# Density of states near the Fermi level and maximum shift of a host atom of point defects in crystals that contain silicon

We start from a table of 16 point defects in crystals that contain silicon. The columns give the density of states near the Fermi level and maximum shift of a host atom, which were obtained from PBEsol calculations run in the unnamed plane-wave code.

| crystal | crystal structure | defect | DOS within 0.4 eV of the Fermi level (states/eV per atom) | max. shift of a host atom (Å) |
|---|---|---|---|---|
| Ti3Ta2Si3 | Ama2 | Ti-on-Ta antisite (15-fold site), cell of 32 atoms | 0.75 | 0.04 |
| Si2GeSn | P3m1 | Si-on-Ge antisite, cell of 36 atoms | 0.09 | 0.04 |
| Ti2WMoSi4 | Pmm2 | W-on-Ti antisite (next to 4 Mo, 6 Si and 2 Ti), cell of 32 atoms | 0.45 | 0.05 |
| ZrTiSi4 | Amm2 | Si vacancy (site 3 of 4), cell of 29 atoms | 0.30 | 0.07 |
| ZrHfTi2Si8 | Amm2 | Si vacancy (site 6 of 6), cell of 35 atoms | 0.29 | 0.09 |
| Ni3PtSi4 | Amm2 | Si vacancy (6-fold site), cell of 31 atoms | 0.22 | 0.11 |
| TiTaSi2 | P-6m2 | Ti vacancy, cell of 35 atoms | 0.58 | 0.11 |
| Ti2MoSi6 | C222 | Mo vacancy, cell of 35 atoms | 0.36 | 0.12 |
| W3MoSi8 | P2/m | Si vacancy (site 1 of 4), cell of 23 atoms | 0.36 | 0.12 |
| Nb10Si6C | P-31m | Si-on-Nb antisite (site 1 of 3), cell of 34 atoms | 0.46 | 0.13 |
| Ni2RuSi6 | Immm | Ru interstitial, cell of 37 atoms | 0.23 | 0.16 |
| WSiGe | C2/m | Si vacancy, cell of 35 atoms | 0.31 | 0.19 |
| CaMn2Si4O12 | C2 | O vacancy (site 3 of 6), cell of 37 atoms | 0.10 | 0.21 |
| Pd6Si2Ge | P3 | Pd vacancy (4-fold site), cell of 26 atoms | 0.23 | 0.23 |
| BaSi2 | CdI2 type | C interstitial, cell of 28 atoms | 0.39 | 0.44 |
| Si7Ge4C3 | R3m | Si vacancy (site 4 of 7), cell of 41 atoms | 0.17 | 0.59 |

If we sort the crystals by density of states near the Fermi level, the maximum shift of a host atom values come out in no recognisable order. Among the crystals, 6 contain titanium. Their maximum shift of a host atom averages 0.08 Å, and that of the other crystals averages 0.22 Å.